Computed band gaps in crystals of space group I-4m2 that contain oxygen

The table below lists the band gaps of 8 crystals of space group I-4m2 that contain oxygen, which I calculated with PBEsol in CP2K. I should add that the structures themselves were relaxed earlier with r2SCAN, not with the method used for these values. I have included the mean atomic mass, but it was not calculated in the same sense as the other columns. It comes from the formula alone.

| crystal | band gap (eV) | mean atomic mass (u) |
|---|---|---|
| TiWO4 | 0.00 | 49.3 |
| TiTaO4 | 0.00 | 48.8 |
| MgZn4O5 | 0.93 | 36.6 |
| GeSnO4 | 1.29 | 42.6 |
| Sc3Si2N3O4 | 1.41 | 24.8 |
| NbAlO4 | 1.67 | 30.6 |
| TiGeO4 | 2.37 | 30.7 |
| Li2MgZrO4 | 3.13 | 24.2 |

If I compare two crystals from the table, the one with the larger band gap more often than not has the lower mean atomic mass. I would point to TiGeO4 and Sc3Si2N3O4 as a case that goes against this. Although TiGeO4 has the larger band gap (2.37 eV, compared with 1.41 eV), its mean atomic mass (30.7 u) is higher than that of Sc3Si2N3O4 (24.8 u).